### Band gaps for a set of crystals of space group P-4m2

For 11 crystals of space group P-4m2, the band gaps were calculated with HSE06, using VASP, and are collected in the table below. All crystal structures had first been relaxed with PBEsol, and the calculations start from these. Of the listed quantities, the mean atomic mass is the one that does not depend on the calculations, since the formula determines it.

| crystal | mean atomic mass (u) | band gap (eV) |
|---|---|---|
| InBSb2 | 92.29 | 0.0 |
| MgZnTe2 | 86.22 | 2.5 |
| ZrHfO4 | 55.62 | 6.0 |
| V2Co2SiGe | 53.41 | 1.6 |
| BSbP2 | 48.63 | 0.0 |
| ScInN2 | 46.95 | 2.4 |
| Nb2WMoO10 | 44.69 | 0.0 |
| ScGaN2 | 35.67 | 3.2 |
| ScAlN2 | 24.99 | 3.4 |
| ScBN2 | 20.95 | 2.0 |
| B2PN | 16.65 | 1.3 |

Along the series ScBN2 2.0 eV, ScAlN2 3.4 eV, ScGaN2 3.2 eV, ScInN2 2.4 eV, where one element moves down its group, the band gap does not change in one direction throughout. The band gap does not rise or fall with the mean atomic mass in any consistent manner here. A mean band gap of 0.8 eV is found for the 4 crystals that contain boron, against 2.7 eV for the remaining ones.